**Computed values of electron affinity, band gap and surface energy for films that contain calcium**

Calculations with PBEsol in Quantum ESPRESSO were carried out for 9 films that contain calcium, and the resulting electron affinity, band gap and surface energy are tabulated below.

| crystal | crystal structure | film | electron affinity (eV) | band gap (eV) | surface energy (J/m²) |
|---|---|---|---|---|---|
| CaAlInO4(11-20) | R3m | 5.1 Å | 3.362 | 1.8 | 0.87 |
| CaSb2O6(11-20) | P-31m | 7.9 Å | 5.443 | 1.7 | 1.37 |
| BaCaS2(11-20) | R-3m | 4.2 Å | 1.690 | 2.8 | 0.61 |
| Ca2Ge2Te3Se3(010) | Cm | 4.8 Å | 3.739 | 1.3 | 0.25 |
| CaLiAlF6(11-20) | P312 | 5.0 Å | 2.107 | 6.3 | 0.71 |
| CaLi2GeO4(100) | I-42m | 5.1 Å | 3.444 | 3.5 | 0.97 |
| Ca2HN(10-10) | P-3m1 | 15.0 Å | 1.384 | 0.6 | 0.87 |
| CaScTlN2(11-20) | R3m | 3.4 Å | 2.083 | 1.0 | 1.16 |
| CaGaN(100) | P4/nmm | 3.5 Å | 2.236 | 0.7 | 1.01 |

For the crystals listed here, the band gap cannot be predicted from the electron affinity in any clear way. With electron affinity values of 2.107 eV and 2.083 eV, CaLiAlF6(11-20) and CaScTlN2(11-20) are nearly matched, but the band gap of CaLiAlF6(11-20) (6.3 eV) differs clearly from that of CaScTlN2(11-20) (1.0 eV). At one end of the range lies CaSb2O6(11-20), whose electron affinity of 5.443 eV is the largest in the table. At the other end lies Ca2HN(10-10), with 1.384 eV.